**Crystals of space group C2/m: formation energy, density and minimum direct gap**

Below are the formation energy, density and minimum direct gap for 17 crystals of space group C2/m, calculated with PBEsol as implemented in the unnamed code.

| crystal | formation energy (eV/atom) | density (g/cm³) | minimum direct gap (eV) |
|---|---|---|---|
| LiAu7O4 | -0.138 | 12.20 | 0.437 |
| Ce3HfO8 | -3.470 | 8.05 | 2.020 |
| SnPb3Te4 | -0.352 | 7.90 | 0.399 |
| Ru3OsP8 | -0.681 | 7.15 | 1.030 |
| CsAg3S2 | -0.422 | 6.23 | 0.394 |
| TaNbO5 | -2.782 | 6.10 | 1.848 |
| La2SeNF | -2.442 | 6.04 | 2.284 |
| LaMg2TaO6 | -2.875 | 5.77 | 3.229 |
| Na2Cu2WO6 | -1.469 | 5.57 | 0.860 |
| SrCaCd4P4 | -0.604 | 5.20 | 0.806 |
| ZrGeO4 | -2.523 | 4.87 | 3.759 |
| YAl4N5 | -1.292 | 4.58 | 2.322 |
| Sr2MgB2O6 | -2.881 | 4.28 | 4.687 |
| ZrSiO4 | -3.036 | 4.19 | 4.366 |
| InB2N3 | -0.401 | 4.18 | 0.148 |
| Y2C3N6 | -0.845 | 3.60 | 2.551 |
| ScCN | -0.579 | 3.47 | 0.949 |

The minimum direct gap is largest for Sr2MgB2O6, at 4.687 eV, and smallest for InB2N3, at 0.148 eV. As a rough rule in this table, the minimum direct gap is smaller for crystals whose formation energy is higher, although not every pair follows it. One pair that goes against the trend is ZrGeO4 and Ce3HfO8. The formation energy is -2.523 eV/atom for ZrGeO4 and -3.470 eV/atom for Ce3HfO8, while the minimum direct gap is 3.759 eV and 2.020 eV, so the minimum direct gap of ZrGeO4 is larger despite its higher formation energy. Y2C3N6 and TaNbO5 also go against the trend: Y2C3N6 has the higher formation energy (-0.845 eV/atom against -2.782 eV/atom), yet its minimum direct gap is larger, at 2.551 eV compared with 1.848 eV for TaNbO5. Taking only the 8 crystals that contain oxygen, the average minimum direct gap is 2.651 eV, compared with 1.209 eV for those that do not.

These results do not show whether each crystal can be made in practice, and some of them exist only on paper.